# Mean nearest-neighbour distance and minimum direct gap across crystals that contain arsenic

The table below lists 8 crystals that contain arsenic with their mean nearest-neighbour distance and minimum direct gap, all of them calculated with MS0 in VASP.

```json
[
  {"crystal": "Sc2AgAsSe2 (I-4m2)", "mean nearest-neighbour distance (Å)": 2.615, "minimum direct gap (eV)": 1.947},
  {"crystal": "Ga3AsP2 (Imm2)", "mean nearest-neighbour distance (Å)": 2.370, "minimum direct gap (eV)": 1.790},
  {"crystal": "Al3SbAsP (Imm2)", "mean nearest-neighbour distance (Å)": 2.476, "minimum direct gap (eV)": 1.745},
  {"crystal": "Al2AgAsSe2 (I-4m2)", "mean nearest-neighbour distance (Å)": 2.471, "minimum direct gap (eV)": 1.436},
  {"crystal": "B3SbAsP (Imm2)", "mean nearest-neighbour distance (Å)": 2.069, "minimum direct gap (eV)": 1.049},
  {"crystal": "Ga2In2AsP3 (R3m)", "mean nearest-neighbour distance (Å)": 2.427, "minimum direct gap (eV)": 0.858},
  {"crystal": "Ga3SbAsP (Imm2)", "mean nearest-neighbour distance (Å)": 2.468, "minimum direct gap (eV)": 0.562},
  {"crystal": "CsZn4AsP2 (P4/mmm)", "mean nearest-neighbour distance (Å)": 2.602, "minimum direct gap (eV)": 0.247}
]
```

Sorting by mean nearest-neighbour distance leaves the minimum direct gaps scattered, so for this set there is no clear link between them. Sc2AgAsSe2 comes out with the largest minimum direct gap in the table, 1.947 eV, while CsZn4AsP2 has the smallest, 0.247 eV.